Results for crystals that contain silicon: minimum optical phonon frequency, shear modulus and elastic constant C13

SevenNet was used to calculate minimum optical phonon frequency, shear modulus and elastic constant C13 at the SevenNet-l3i5 level for 10 crystals that contain silicon, and the table reports the values obtained.

```json
[
  {"crystal": "MgZnSi2O6 (R3)", "min. optical phonon at Γ (cm⁻¹)": 152.22, "shear modulus (GPa)": 91.6, "C13 (GPa)": 74.0},
  {"crystal": "SiGeSn2O6 (R3)", "min. optical phonon at Γ (cm⁻¹)": 104.28, "shear modulus (GPa)": 18.0, "C13 (GPa)": 4.0},
  {"crystal": "HfTaSiC (R3m)", "min. optical phonon at Γ (cm⁻¹)": 100.18, "shear modulus (GPa)": 78.5, "C13 (GPa)": 140.8},
  {"crystal": "Os4Si3Ge (R3)", "min. optical phonon at Γ (cm⁻¹)": 85.72, "shear modulus (GPa)": 59.1, "C13 (GPa)": 104.9},
  {"crystal": "LaNbSi2O8 (I-4m2)", "min. optical phonon at Γ (cm⁻¹)": 85.01, "shear modulus (GPa)": 52.6, "C13 (GPa)": 120.3},
  {"crystal": "Si5Sn (P3m1)", "min. optical phonon at Γ (cm⁻¹)": 75.69, "shear modulus (GPa)": 37.0, "C13 (GPa)": 40.2},
  {"crystal": "Cd2SiSnP4 (I-4)", "min. optical phonon at Γ (cm⁻¹)": 61.33, "shear modulus (GPa)": 23.8, "C13 (GPa)": 46.7},
  {"crystal": "Si9Sn7 (R3m)", "min. optical phonon at Γ (cm⁻¹)": 24.13, "shear modulus (GPa)": 25.0, "C13 (GPa)": 34.6},
  {"crystal": "SiGe3Sn2 (P3m1)", "min. optical phonon at Γ (cm⁻¹)": 23.17, "shear modulus (GPa)": 18.3, "C13 (GPa)": 40.6},
  {"crystal": "Si5Sn7 (P3m1)", "min. optical phonon at Γ (cm⁻¹)": 18.62, "shear modulus (GPa)": 15.2, "C13 (GPa)": 42.1}
]
```

Of all entries, MgZnSi2O6 has the highest shear modulus, 91.6 GPa, and Si5Sn7 the lowest, 15.2 GPa. On the whole, elastic constant C13 follows shear modulus. Entries with a higher shear modulus mostly show a higher elastic constant C13. Si9Sn7 and Si5Sn7 deviate from this tendency. Si9Sn7 has the higher shear modulus of the two (25.0 GPa against 15.2 GPa), yet its elastic constant C13 is lower than that of Si5Sn7 (34.6 GPa against 42.1 GPa). MgZnSi2O6 and LaNbSi2O8 also run counter to the tendency. Of the two, MgZnSi2O6 has the higher shear modulus (91.6 GPa versus 52.6 GPa), while its elastic constant C13 is lower (74.0 GPa versus 120.3 GPa). For the subset of 6 crystals that contain tin, the average shear modulus is 22.9 GPa. The complementary subset averages 70.5 GPa. The calculations leave open whether every crystal here can be made. Several may exist only on paper.